The table below gives the volume per atom, formation energy, maximum zone-centre phonon frequency without LO shift and minimum optical phonon frequency of 7 crystals of space group I4_1/amd, calculated with PET-OMat-S+D3(BJ) in UPET.

| crystal | volume per atom (Å³) | formation energy (eV/atom) | max. phonon at Γ, no LO shift (cm⁻¹) | min. optical phonon at Γ (cm⁻¹) |
|---|---|---|---|---|
| YInN2 | 13.6 | -0.9080 | 498.4 | 124 |
| YScN2 | 12.9 | -1.9716 | 487.0 | 71 |
| LuVS4 | 22.5 | -1.2482 | 514.4 | -47 |
| Li3GaN2 | 10.9 | -0.4726 | 964.2 | -128 |
| Li3InN2 | 11.1 | -0.2695 | 947.8 | -237 |
| YGaN2 | 12.3 | -0.9735 | 614.0 | -238 |
| YAlN2 | 11.7 | -1.4076 | 643.0 | -283 |

The volume per atom runs from 10.9 Å³ for Li3GaN2 up to 22.5 Å³ for LuVS4. As a rule, the crystals with a higher maximum zone-centre phonon frequency without LO shift have a smaller volume per atom, though the rule is not strict. A counterexample is LuVS4, which has a higher maximum zone-centre phonon frequency without LO shift than YScN2 (514.4 cm⁻¹ against 487.0 cm⁻¹) and still a volume per atom that is larger (22.5 Å³ against 12.9 Å³). Here is a clean trend down a group: YAlN2 11.7 Å³, YGaN2 12.3 Å³, YInN2 13.6 Å³. The volume per atom rises with each step. The frequencies in the phonon table are real except for the negative ones, which mark imaginary frequencies. A single imaginary frequency is enough to show that the structure is not stable in this form.